Calculations with PBEsol in GPAW give the ionisation energy, electron affinity and surface energy for the 9 films with (001) faces in the table below.

```
crystal       crystal structure    film  ionisation energy (eV)  electron affinity (eV)  surface energy (J/m²)
SiGeO4(001)                P2_1  14.0 Å                     8.1                   5.394                  1.632
LuAgSe2(001)         P2_12_12_1  20.1 Å                     5.8                   4.757                  0.530
Al4SiO8(001)               C2/m   7.4 Å                     6.6                   4.201                  1.694
TiO2(001)              P4_2/mnm   5.9 Å                     6.9                   4.133                  1.121
Na3AsS4(001)              I-43m   7.0 Å                     6.2                   4.059                  0.287
SnF2(001)            P2_12_12_1  16.5 Å                     5.7                   2.350                  0.154
NaBr(001)             rock salt  14.8 Å                     6.4                   2.171                  0.144
CaF2(001)                  Pnma   7.0 Å                     8.1                   1.250                  0.484
KCl(001)              rock salt  18.7 Å                     6.3                   1.201                  0.129
```

There is a tendency for the surface energy and the electron affinity to rise together: crystals with a higher surface energy usually have a larger electron affinity. CaF2(001) and SnF2(001) go against the tendency. Although the surface energy of CaF2(001) is higher (0.484 J/m² versus 0.154 J/m²), its electron affinity is smaller than that of SnF2(001) (1.250 eV versus 2.350 eV). Splitting the table in two, we find a mean surface energy of 1.482 J/m² for the 3 crystals that contain oxygen and of 0.288 J/m² for the rest. Of all the crystals in the table, Al4SiO8(001) has the highest surface energy, 1.694 J/m², and KCl(001) the lowest, 0.129 J/m².